We calculate the density and formation energy of 10 crystals of space group P3m1 that contain oxygen with PBEsol, using VASP 6.6.1, and collect the results in the table below.

```
crystal    density (g/cm³)  formation energy (eV/atom)
MgCdSn2O4            5.610                       -1.33
AlCdCuO3             6.614                       -1.49
La2LuScO6            7.132                       -3.51
La3LuO6              7.558                       -3.50
MgHgO2               7.407                       -1.42
TiSiSn2O8            2.506                       -2.10
WSiGe2O8             3.051                       -1.72
GaCdCuO3             7.365                       -1.04
InCdCuO3             7.706                       -0.96
Cd3SnO4              6.526                       -1.03
```

We find no clear connection between the density and the formation energy of these crystals. Along AlCdCuO3 -1.49 eV/atom, GaCdCuO3 -1.04 eV/atom, InCdCuO3 -0.96 eV/atom, one element descends its group and the formation energy rises with each step. The 5 crystals that contain cadmium have a mean formation energy of -1.17 eV/atom, and the others one of -2.45 eV/atom. The highest formation energy belongs to InCdCuO3, with -0.96 eV/atom. At the other end, the formation energy of La2LuScO6 is lowest, with -3.51 eV/atom.